**Ionisation energy and mean nearest-neighbour distance across films that contain gallium**

Here 12 films that contain gallium appear with their ionisation energy and mean nearest-neighbour distance, each computed with PBE using VASP 6.6.1.

| crystal | crystal structure | film | ionisation energy (eV) | mean nearest-neighbour distance (Å) |
|---|---|---|---|---|
| GaAlSb2(010) | Pmc2_1 | 22.7 Å | 4.58 | 2.679 |
| Ga3Sb2As(11-20) | P3m1 | 8.6 Å | 4.65 | 2.577 |
| Ga5Sb3P2(110) | – | 11 Å, P at the surface | 4.74 | 2.533 |
| GaInAsP(100) | Pmn2_1 | 6.2 Å | 5.17 | 2.441 |
| Ga6As5P(010) | Cm | 18.2 Å | 4.92 | 2.439 |
| Ga2AsP(100) | C2/m | 13.1 Å | 4.47 | 2.395 |
| AlGa2InP4(010) | Cm | 9.9 Å | 5.40 | 2.385 |
| AlGa2P3(100) | Cmc2_1 | 5.8 Å | 5.69 | 2.350 |
| TaGaO4(010) | Pmc2_1 | 15.0 Å | 7.58 | 1.954 |
| Ga2O3(0001) | – | 9 Å, Ga at the surface | 6.83 | 1.899 |
| GaAlN2(11-20) | – | 8 Å, Ga at the surface | 5.68 | 1.872 |
| Li3Al2GaO6(10-10) | P31m | 13.9 Å | 5.85 | 1.786 |

- Of all entries, TaGaO4(010) reaches the highest ionisation energy (7.58 eV), while Ga2AsP(100) stays at the lowest (4.47 eV).
- A higher ionisation energy tends to go with a smaller mean nearest-neighbour distance.
- Ga5Sb3P2(110) and Ga2AsP(100) go against this tendency: Ga5Sb3P2(110) has the higher ionisation energy (4.74 eV against 4.47 eV), yet its mean nearest-neighbour distance is larger (2.533 Å against 2.395 Å).
- TaGaO4(010) and GaAlN2(11-20) also break the tendency: TaGaO4(010) has the higher ionisation energy (7.58 eV against 5.68 eV), yet its mean nearest-neighbour distance is larger than that of GaAlN2(11-20) (1.954 Å against 1.872 Å).
- Compare AlGa2P3(100) and GaAlN2(11-20): similar ionisation energies (5.69 eV, 5.68 eV), clearly different mean nearest-neighbour distances (2.350 Å, 1.872 Å).